Calculated density and Young's modulus of crystals that contain sulfur

Below are 12 crystals that contain sulfur with their density and Young's modulus. The values come from calculations with Stillinger-Weber, run in LAMMPS. The mean atomic mass comes from the chemical formula, not from the calculations.

| crystal | structure | density (g/cm³) | mean atomic mass (u) | Young's modulus (GPa) |
|---|---|---|---|---|
| Hg5SeS4 | Cm | 7.821 | 121 | 61.7 |
| Zn2HgS3 | P6_3mc | 5.512 | 71 | 73.4 |
| ZnHg2S3 | Imm2 | 6.716 | 94 | 56.7 |
| Hg5TeSe2S2 | I-4m2 | 8.061 | 135 | 49.3 |
| Zn2Cd3Se3S2 | Cm | 5.217 | 77 | 89.0 |
| Hg2SeS | R3m | 8.004 | 128 | 57.1 |
| CdHg2S3 | Imm2 | 6.742 | 102 | 76.6 |
| ZnHgS2 | P3m1 | 6.141 | 83 | 76.1 |
| Cd5Hg3SeS7 | P3m1 | 6.021 | 92 | 84.0 |
| Cd3Hg2Se3S2 | R3m | 6.478 | 104 | 73.3 |
| Cd7Se2S5 | I-4m2 | 5.115 | 79 | 94.2 |
| Zn2Hg2TeSeS2 | Pm | 6.577 | 100 | 71.8 |

At 8.061 g/cm³, the density of Hg5TeSe2S2 is the highest here. The density of Cd7Se2S5, 5.115 g/cm³, is the lowest. A higher mean atomic mass goes with a higher density in most cases here. This does not hold for Cd3Hg2Se3S2 and ZnHg2S3. Cd3Hg2Se3S2 has the higher mean atomic mass of the two, 104 u against 94 u. Its density of 6.478 g/cm³ is lower than the 6.716 g/cm³ of ZnHg2S3. The volume per atom of Cd3Hg2Se3S2 is 26.6 Å³. That of ZnHg2S3 is 23.2 Å³. This difference makes Cd3Hg2Se3S2 less dense, even with its heavier atoms. Density is mean atomic mass over volume per atom. The mean density is 5.915 g/cm³ for the 5 crystals that contain cadmium and 6.976 g/cm³ for the rest. Calculations of this kind do not show whether all of these crystals can be made. Some exist only on paper.